For 10 crystals of three elements, the band gaps were calculated with PBEsol0 using VASP 6.6.1. The values are given below. The crystal structures had been relaxed beforehand with PBE, a different method from the one used here. No calculation is needed for the mean atomic mass, which is fixed by the formula of each crystal.

```
crystal,structure,band gap (eV),mean atomic mass (u)
Si2GeN4,Pm,5.735,26.4
KNbO3,R3m,4.480,36.0
Sc2GaN3,P3m1,3.869,33.6
K4SnS4,P-43m,3.510,44.8
PbTiO3,cubic perovskite,3.420,60.6
Mg2TeS,P3m1,2.916,52.1
GeSnO4,P2_1/c,2.760,42.6
YIn2N3,P-3m1,2.383,60.1
Ga2AsP,P3m1,2.204,61.3
Pb4SeS3,P2/c,1.529,125.5
```

In terms of band gap, Si2GeN4 comes out on top with 5.735 eV, and Pb4SeS3 at the bottom with 1.529 eV. A larger band gap mostly goes together with a lower mean atomic mass in this table. Exceptions exist, such as PbTiO3 compared with GeSnO4. The band gap of PbTiO3 (3.420 eV) is larger than that of GeSnO4 (2.760 eV), but its mean atomic mass (60.6 u) is higher than 42.6 u.